Using RPBE as implemented in SIESTA, the electron affinity, band gap and ionisation energy were calculated for 8 films with (10-10) faces. The results are shown below. The structures were not relaxed with the same method: that step was done earlier with PBEsol.

| crystal | crystal structure | film | electron affinity (eV) | band gap (eV) | ionisation energy (eV) |
|---|---|---|---|---|---|
| Ga3As2P(10-10) | P6_3mc | 10.2 Å | 3.57 | 1.149 | 4.721 |
| AlGa3In2As6(10-10) | P31m | 12.3 Å | 3.49 | 1.275 | 4.763 |
| Ge(10-10) | R-3 | 3.6 Å, H-capped | 2.79 | 2.496 | 5.283 |
| MgS(10-10) | P6_3mc | 6.9 Å | 2.75 | 3.309 | 6.056 |
| BN(10-10) | wurtzite | 13.2 Å | 2.47 | 3.916 | 6.387 |
| Sr4Se3S(10-10) | R-3m | 6.3 Å | 2.44 | 1.385 | 3.822 |
| SiC(10-10) | P6_3mc | 8.0 Å, H-capped | 2.13 | 2.847 | 4.976 |
| K2GeF6(10-10) | P-3m1 | 4.9 Å | 0.53 | 6.143 | 6.669 |

Of the crystals in the table, K2GeF6(10-10) has the highest ionisation energy, 6.669 eV, and Sr4Se3S(10-10) the lowest, 3.822 eV. If we order the crystals by ionisation energy, the band gap mostly increases along the list as well. Not every pair follows this. Although Ga3As2P(10-10) has a higher ionisation energy than Sr4Se3S(10-10) (4.721 eV against 3.822 eV), its band gap is smaller (1.149 eV against 1.385 eV).